## Calculated band gaps of crystals of two elements

For this exercise I calculated the band gaps of 13 crystals of two elements with PBEsol+D3, running GPAW 26.7.0, and collected the results in the table below. All calculations start from structures relaxed with another method, r2SCAN+D3(BJ). The mean atomic mass column is taken from the formula, not from the calculations.

```
crystal  structure  mean atomic mass (u)  band gap (eV)
BiTe2         C2/m                 154.7            0.3
PbI2        P6_3mc                 153.7            2.2
SbI3           R-3                 125.6            2.0
InTe         P-6m2                 121.2            0.2
InS          P-6m2                  73.4            0.7
BeTe         P-3m1                  68.3            2.5
AsS      rock salt                  53.5            0.0
AsS       wurtzite                  53.5            0.0
AsS      NiAs type                  53.5            0.0
GaS           R-3m                  50.9            1.5
BeS          P-3m1                  20.5            5.0
H11C19      P2_1/c                   8.0            1.3
H2O       I4_1/amd                   6.0            5.5
```

A mean band gap of 0.0 eV holds for the 3 crystals that contain arsenic, and one of 2.1 eV for all others. Mean atomic mass does not follow band gap here in any way I can make out.